The following table collects Poisson's ratio, mean nearest-neighbour distance and effective electron mass for 8 crystals that contain arsenic. These are calculated values, obtained with PBEsol using VASP. The mean atomic mass follows from the formula alone, so it is not among the calculated results.

| crystal | structure | Poisson's ratio | mean atomic mass (u) | mean nearest-neighbour distance (Å) | electron mass (mₑ) |
|---|---|---|---|---|---|
| Al4SbAs3 | I-42m | 0.271 | 57 | 2.49 | 0.2 |
| Na2Be2SbAs | P-6m2 | 0.213 | 43 | 2.59 | 0.5 |
| AsP2N5 | Cm | 0.175 | 26 | 1.69 | 0.8 |
| Mg6SbAs3 | Cm | 0.322 | 49 | 2.68 | 0.2 |
| K4Mg4SbAs3 | I4mm | 0.231 | 50 | 2.98 | 0.1 |
| Li4Mg4As3P | P-43m | 0.196 | 32 | 2.63 | 0.3 |
| SrZnAsF | P4/nmm | 0.266 | 62 | 2.51 | 0.2 |
| Al2BAsP2 | P3m1 | 0.257 | 34 | 2.18 | 0.3 |

If we compare the Poisson's ratio with the mean atomic mass, we see a general tendency for a higher Poisson's ratio to come with a higher mean atomic mass. An exception is Mg6SbAs3. Its Poisson's ratio (0.322) is higher than that of SrZnAsF (0.266), while its mean atomic mass (49 u) is lower than that of SrZnAsF (62 u). Among the crystals, 3 contain phosphorus. Their mean Poisson's ratio is 0.209, against 0.261 for the other crystals.